# Results for films that contain copper: band gap and electron affinity

For 11 films that contain copper I computed the band gap and electron affinity with PBE+D3(BJ) in CP2K. The table gives the results. I used structures that had been relaxed beforehand with PBEsol.

\begin{tabular}{lrrrr}
\hline
crystal & crystal structure & film & band gap (eV) & electron affinity (eV) \\
\hline
In2CuAuO4(010) & C2/m & 5.0 Å & 0.16 & 4.39 \\
CuSbS2(100) & Pnma & 9.0 Å & 0.34 & 4.71 \\
GaCuO2(11-20) & P6\_3/mmc & 4.5 Å & 0.56 & 4.11 \\
InCuSe2(11-20) & P3m1 & 8.1 Å & 0.67 & 4.41 \\
CuAsS(010) & Pnma & 5.6 Å & 0.90 & 4.04 \\
GaCu2BS4(100) & I-4 & 5.1 Å & 0.93 & 4.68 \\
Mg5Zn3Cu2O10(11-20) & – & 8 Å, Cu at the surface & 1.31 & 3.81 \\
CuAgBr2(11-20) & R3m & 6.1 Å & 1.43 & 4.02 \\
CuCl(11-20) & wurtzite & 3.7 Å & 1.69 & 3.17 \\
GaCuSe2(110) & I-42d & 4.0 Å & 1.95 & 3.52 \\
AlCuSe2(110) & I-42d & 3.9 Å & 2.47 & 3.39 \\
\hline
\end{tabular}

At the top of the range in electron affinity is CuSbS2(100) with 4.71 eV, at the bottom CuCl(11-20) with 3.17 eV. In general, where the electron affinity is larger, the band gap tends to be smaller. Compared with GaCuO2(11-20), GaCu2BS4(100) has a larger electron affinity (4.68 eV against 4.11 eV) and still a band gap that is larger (0.93 eV against 0.56 eV). The 3 crystals that contain sulfur have a mean electron affinity of 4.48 eV, the others one of 3.85 eV.